### Maximum zone-centre phonon frequency without LO shift, minimum optical phonon frequency and Debye temperature for a set of crystals that contain tin

The table lists the maximum zone-centre phonon frequency without LO shift, minimum optical phonon frequency and Debye temperature of 13 crystals that contain tin, calculated with PET-MAD-S 1.6 in UPET 0.3.1.

\begin{tabular}{lrrr}
\hline
crystal & max. phonon at Γ, no LO shift (cm⁻¹) & min. optical phonon at Γ (cm⁻¹) & elastic Debye temperature (K) \\
\hline
ScCuSn (half-Heusler) & 226 & 186 & 351.44 \\
SnPb2C3 (Imm2) & 585 & 78 & 338.77 \\
PtSnS4 (Imma) & 333 & 74 & 271.30 \\
PtSnSe4 (Imma) & 217 & 61 & 208.68 \\
Ca4SnBi (P4mm) & 210 & 59 & 232.19 \\
MgCu2SnTe4 (I-4) & 257 & 53 & 189.83 \\
HfSnTe2S2 (Imma) & 292 & 43 & 197.97 \\
CdAuSn2 (P-3m1) & 141 & 39 & 144.28 \\
Sn8Pb2Te5Se5 (Cm) & 144 & 22 & 178.70 \\
Sn2Pb2Te3Se (C2/m) & 114 & -30 & 179.87 \\
SnPbTeS (C2/m) & 158 & -32 & 202.39 \\
Sn3TeSe2 (C2/c) & 129 & -52 & 205.26 \\
Ge4Sn3Te7 (C2/m) & 143 & -71 & 222.18 \\
\hline
\end{tabular}

ScCuSn has the highest minimum optical phonon frequency (186 cm⁻¹) and Ge4Sn3Te7 the lowest (-71 cm⁻¹). There is a tendency for the maximum zone-centre phonon frequency without LO shift to be higher in crystals whose minimum optical phonon frequency is higher.

One exception is PtSnSe4. Its minimum optical phonon frequency is higher than that of HfSnTe2S2 (61 cm⁻¹ against 43 cm⁻¹), but its maximum zone-centre phonon frequency without LO shift, 217 cm⁻¹, is lower than that of HfSnTe2S2, 292 cm⁻¹. Averaged over the 7 crystals that contain tellurium, the minimum optical phonon frequency is -10 cm⁻¹, compared with 83 cm⁻¹ for the remaining crystals. A negative number in the column of phonon frequencies stands for an imaginary frequency. Such a frequency means that this form of the structure is not stable.